Films with (11-20) faces: calculated ionisation energy, electron affinity and maximum atomic spin moment

The table lists the ionisation energy, electron affinity and maximum atomic spin moment of 7 films with (11-20) faces, calculated with PBEsol in VASP.

```
crystal          crystal structure                    film  ionisation energy (eV)  electron affinity (eV)  max. spin moment of an atom (μB)
CoAs2O6(11-20)               P-31m                   4.8 Å                    6.26                     6.0                             2.514
MnHgTeSe(11-20)               P3m1                   8.8 Å                    4.80                     4.7                             4.259
MnCdTeSe(11-20)                R3m                   6.5 Å                    4.64                     4.5                             4.282
MnZnS2(11-20)                 P3m1                   3.8 Å                    5.25                     4.4                             4.242
TiSbO3(11-20)                  R3m                   5.6 Å                    3.73                     3.6                             0.321
NaGdSeS(11-20)                 R3m                   6.1 Å                    4.36                     3.6                             6.769
LaGdO3(11-20)                    –  7 Å, La at the surface                    3.66                     1.1                             6.773
```

CoAs2O6(11-20) has the highest ionisation energy in the table, and LaGdO3(11-20) has the lowest ionisation energy. Where the ionisation energy is higher, the electron affinity is usually larger too. MnZnS2(11-20) departs from this trend. Its ionisation energy is higher than that of MnHgTeSe(11-20) (5.25 eV against 4.80 eV), yet its electron affinity is smaller (4.4 eV against 4.7 eV). TiSbO3(11-20) and LaGdO3(11-20) have nearly the same ionisation energy (3.73 eV and 3.66 eV) but clearly different values of the electron affinity (3.6 eV and 1.1 eV).